Calculated volume per atom, density and formation energy for crystals that contain nitrogen

For this part of the report, 9 crystals that contain nitrogen were calculated with PBEsol in Quantum ESPRESSO, and their volume per atom, density and formation energy are given in the table.

| crystal | volume per atom (Å³) | density (g/cm³) | formation energy (eV/atom) |
|---|---|---|---|
| Ta4WN5 (P-6m2) | 10.513 | 15.442 | -1.141 |
| Al2InAsN2 (P3m1) | 14.993 | 5.016 | -0.748 |
| Y3Ga2InN6 (Cm) | 12.510 | 6.692 | -0.895 |
| ZrNbW2N2 (Amm2) | 13.283 | 12.081 | -0.690 |
| GaSbAsN (P3m1) | 19.386 | 6.005 | 0.253 |
| AlIn4N5 (I4/mmm) | 11.784 | 7.839 | -0.065 |
| VW2N3 (R32) | 9.527 | 13.382 | -0.748 |
| Sc2AlGa3P3N3 (Cm) | 15.902 | 4.011 | -0.863 |
| BaTaNO2 (P4mm) | 13.878 | 8.717 | -2.456 |

When the crystals were compared, those with a higher density mostly had a smaller volume per atom. The trend was broken by ZrNbW2N2 and AlIn4N5: although the density of ZrNbW2N2 (12.081 g/cm³) was higher than that of AlIn4N5 (7.839 g/cm³), its volume per atom (13.283 Å³) was larger than that of AlIn4N5 (11.784 Å³). Although ZrNbW2N2 had the larger volume per atom, it was denser than AlIn4N5 because its atoms were heavier on average, 97 u against 56 u. Another exception was BaTaNO2 compared with Y3Ga2InN6. With 8.717 g/cm³, BaTaNO2 had the higher density (against 6.692 g/cm³ for Y3Ga2InN6), yet we obtained a larger volume per atom for BaTaNO2, 13.878 Å³ against 12.510 Å³. Even with a larger volume per atom, BaTaNO2 ended up denser than Y3Ga2InN6. The reason was the mean atomic mass, which was 73 u for BaTaNO2 and only 50 u for Y3Ga2InN6. The 3 crystals that contain tungsten had a mean volume per atom of 11.108 Å³, while the mean for the remaining crystals was 14.742 Å³.